### Crystals of space group R3m that contain carbon: mean nearest-neighbour distance and density

For 8 crystals of space group R3m that contain carbon, mean nearest-neighbour distance and density were computed. The method was rVV10, and the program was the unnamed code. The table shows the results.

<table>
<tr><th>crystal</th><th>mean nearest-neighbour distance (Å)</th><th>density (g/cm³)</th></tr>
<tr><td>TaGeSnC</td><td>2.3081</td><td>7.7</td></tr>
<tr><td>SnPbTeC</td><td>2.4187</td><td>6.3</td></tr>
<tr><td>GePbTeC</td><td>2.2499</td><td>6.1</td></tr>
<tr><td>Sn2C3</td><td>1.9228</td><td>6.1</td></tr>
<tr><td>SiPbTeC</td><td>2.1634</td><td>5.7</td></tr>
<tr><td>Ge2C3</td><td>1.8041</td><td>5.2</td></tr>
<tr><td>Si4Ge4Sn3C3</td><td>2.2484</td><td>4.9</td></tr>
<tr><td>TeCO</td><td>1.4300</td><td>3.3</td></tr>
</table>

SnPbTeC has the largest mean nearest-neighbour distance in the table, 2.4187 Å. The smallest mean nearest-neighbour distance belongs to TeCO, with 1.4300 Å. Crystals with a higher density mostly have a larger mean nearest-neighbour distance as well. Sn2C3 does not follow this. Its density is higher than that of Si4Ge4Sn3C3, 6.1 g/cm³ against 4.9 g/cm³. Yet its mean nearest-neighbour distance is smaller: 1.9228 Å against 2.2484 Å.